# Crystals that contain phosphorus and their calculated minimum direct gaps

We take 12 crystals that contain phosphorus and compare their minimum direct gaps, calculated with mBJ using VASP. Before these calculations, the structures had been relaxed with r2SCAN. No calculation is needed for the mean atomic mass, since the formula fixes it.

| crystal | mean atomic mass (u) | minimum direct gap (eV) |
|---|---|---|
| In2SbP (P-4m2) | 95.59 | 0.4 |
| In3SbAsP (Pm) | 95.35 | 0.2 |
| GaIn5As3P3 (Cm) | 80.13 | 1.1 |
| Cu3PSe4 (Pmn2_1) | 67.19 | 0.6 |
| GaIn2P3 (Imm2) | 65.38 | 1.8 |
| AlGaIn2P4 (P-4m2) | 56.28 | 2.2 |
| Zn3P2 (P4_2/nmc) | 51.62 | 1.3 |
| Al3SbAsP (P3m1) | 51.43 | 1.4 |
| ScNiP (half-Heusler) | 44.87 | 1.3 |
| AgPN2 (I-42d) | 41.71 | 3.6 |
| AlP (P4_2/mnm) | 28.98 | 2.6 |
| ScPO4 (I4_1/amd) | 23.32 | 5.9 |

On the whole, the crystals with a larger minimum direct gap are the ones with a lower mean atomic mass. Take AlGaIn2P4 and ScNiP: the minimum direct gap is larger for AlGaIn2P4 (2.2 eV against 1.3 eV), but the mean atomic mass is higher (56.28 u against 44.87 u). Compare GaIn2P3 with Zn3P2 as well. The minimum direct gap is larger for GaIn2P3, 1.8 eV against 1.3 eV, yet the mean atomic mass of GaIn2P3 is higher: 65.38 u against 51.62 u for Zn3P2. Averaged over the 3 crystals that contain antimony, the minimum direct gap is 0.7 eV, against 2.3 eV for the rest.